This table gives the band gap and effective hole mass of 10 crystals of space group Cm, as obtained from LDA calculations carried out in GPAW 26.7.0. Before these calculations, the structures were relaxed with a different method, r2SCAN. The mean atomic mass is given for reference. It depends only on the formula and was not computed. The calculations do not establish that every crystal listed can be made, and some of them exist only on paper.

| crystal | band gap (eV) | mean atomic mass (u) | hole mass (mₑ) |
|---|---|---|---|
| AlGa4As5 | 0.58 | 68 | 0.088 |
| Cd3HgS4 | 0.43 | 83 | 0.179 |
| Ga3AsP2 | 0.97 | 58 | 0.197 |
| Ge4Sn3Te6Se | 0.36 | 107 | 0.203 |
| Al5GaAs5P | 1.30 | 51 | 0.215 |
| Al2InAsP2 | 1.40 | 51 | 0.238 |
| Zn2Cd9HgS12 | 0.82 | 72 | 0.283 |
| Al4Ga2AsP5 | 1.36 | 40 | 0.302 |
| ZnCd3S4 | 1.00 | 66 | 0.308 |
| Al4As3P | 1.58 | 45 | 0.310 |

Of all entries, Al4As3P shows the largest effective hole mass, at 0.310 mₑ, while AlGa4As5 shows the smallest effective hole mass, at 0.088 mₑ. In most cases, a larger band gap goes together with a larger effective hole mass. The trend does not hold for Al2InAsP2 and ZnCd3S4. Although Al2InAsP2 has the larger band gap of the two (1.40 eV against 1.00 eV), its effective hole mass is smaller than that of ZnCd3S4 (0.238 mₑ against 0.308 mₑ).